## Work function and density of states near the Fermi level in a set of films with (100) faces

This brief collects calculated values of work function and density of states near the Fermi level for 7 films with (100) faces. All calculations were done with vdW-DF-C09 in SIESTA. These calculations start from structures that had already been relaxed with PBEsol.

```
crystal         crystal structure    film  work function (eV)  DOS within 0.2 eV of the Fermi level (states/eV per atom)
Cu3Se2(100)               P-42_1m   6.2 Å                5.48                                                        0.7
Al4CuRu(100)                 I422  11.9 Å                4.06                                                        0.5
Pd2Pt3(100)                  C2/m   8.0 Å                5.34                                                        1.7
TaWSi4(100)                  Cmmm   9.1 Å                4.21                                                        0.5
TaNb3V2C6(100)               C2/m   9.2 Å                4.14                                                        0.5
NiSi(100)                    Pmmn   8.9 Å                4.66                                                        0.4
LaFeSi(100)                P4/nmm  10.1 Å                2.92                                                        1.3
```

The largest work function in the table belongs to Cu3Se2(100), at 5.48 eV, and the smallest to LaFeSi(100), at 2.92 eV. In this table, the density of states near the Fermi level and the work function show no clear relation to each other. The mean work function is 3.93 eV among the 3 crystals that contain silicon and 4.75 eV among those that do not.